Computed volume per atom and density: crystals that contain magnesium

We calculated the volume per atom and density for 10 crystals that contain magnesium and collected the results in the table below. The method was PBE, and the program was VASP 6.6.1. We did not calculate the mean atomic mass. It came straight from the formula of each crystal.

| crystal | structure | mean atomic mass (u) | volume per atom (Å³) | density (g/cm³) |
|---|---|---|---|---|
| Mg3SiN | Pm-3m | 23.0 | 23.3 | 1.6 |
| Mg2S | I4/mcm | 26.9 | 20.1 | 2.2 |
| Mg2BeS5 | P4/mmm | 27.2 | 17.1 | 2.6 |
| Ca9Mg2Si5 | P1 | 34.4 | 27.5 | 2.1 |
| Mg7Te | F-43m | 37.2 | 30.2 | 2.0 |
| MgSe | Cm | 51.6 | 26.9 | 3.2 |
| DyMgF | P4mm | 68.6 | 23.8 | 4.8 |
| Pr3MgH2 | I4/mmm | 74.8 | 21.3 | 5.8 |
| Mg5CdTe6 | P-4m2 | 83.3 | 34.8 | 4.0 |
| MgSnSb2 | P-4m2 | 96.6 | 35.8 | 4.5 |

The highest density in the table belonged to Pr3MgH2, with 5.8 g/cm³, and the lowest to Mg3SiN, with 1.6 g/cm³. When we sorted the crystals by mean atomic mass, the density mostly rose along with it: where the mean atomic mass was higher, the density was usually higher too. The trend breaks for Mg7Te and Mg2S. Although the mean atomic mass of Mg7Te is higher (37.2 u, compared with 26.9 u for Mg2S), the density of Mg7Te is lower (2.0 g/cm³, compared with 2.2 g/cm³). Mg7Te turned out less dense than Mg2S even though its atoms were heavier. This was because the volume per atom of Mg7Te was 30.2 Å³, compared with 20.1 Å³ for Mg2S. Since density equals mean atomic mass over volume per atom, the larger volume outweighed the higher mass. Likewise, Mg5CdTe6 had a higher mean atomic mass than DyMgF (83.3 u versus 68.6 u). Its density, however, was lower: we obtained 4.0 g/cm³ for Mg5CdTe6 and 4.8 g/cm³ for DyMgF. We found that Mg5CdTe6 had both the heavier atoms and the lower density. The extra room its atoms took up accounted for this: the volume per atom was 34.8 Å³, compared with 23.8 Å³ for DyMgF. Dividing mean atomic mass by volume per atom gives density, so the volume difference decided the result.